Here we compare 13 crystals that contain silver by their density of states near the Fermi level, formation energy and density. Every value comes from an optB86b-vdW calculation in VASP 6.6.1.

```
crystal	structure	DOS within 0.2 eV of the Fermi level (states/eV per atom)	formation energy (eV/atom)	density (g/cm³)
ZnAg	CsCl type	0.248	-0.05	9.20
InAgAuPd	P3m1	0.340	-0.10	12.15
Cu2AgPt	P4mm	0.345	-0.02	12.80
Al5Ag	C2/m	0.385	0.00	4.05
Hf2Ag	I4/mmm	0.421	-0.13	12.75
NiCu2Ag	P4mm	0.536	0.10	9.56
In2Ni3Ag	P-6m2	0.572	-0.04	8.50
Zr2Cu3Ag	P3m1	0.644	0.14	8.07
Nb2Cu3Ag	P3m1	0.666	0.22	8.90
AlCo2Ag2As	P3m1	0.742	0.06	8.07
CuAgIrRu	P3m1	0.778	0.18	13.49
InCoAgPd	P3m1	0.864	0.17	10.02
CoAg	WC type	1.125	0.46	9.82
```

CoAg has the highest density of states near the Fermi level in the table, 1.125 states/eV per atom, while ZnAg has the lowest, 0.248 states/eV per atom. Crystals with a higher density of states near the Fermi level mostly have a higher formation energy as well.

The trend does not hold for Hf2Ag and ZnAg. The density of states near the Fermi level of Hf2Ag (0.421 states/eV per atom) exceeds that of ZnAg (0.248 states/eV per atom), while the formation energy of Hf2Ag (−0.13 eV/atom) is lower than the −0.05 eV/atom of ZnAg. A further counterexample comes from In2Ni3Ag and Al5Ag. In2Ni3Ag carries the higher density of states near the Fermi level (0.572 states/eV per atom against 0.385 states/eV per atom), and still its formation energy comes out lower, at −0.04 eV/atom compared with 0.00 eV/atom for Al5Ag. Among the crystals, 3 contain cobalt. Their mean density of states near the Fermi level is 0.910 states/eV per atom, against 0.493 states/eV per atom for all the others.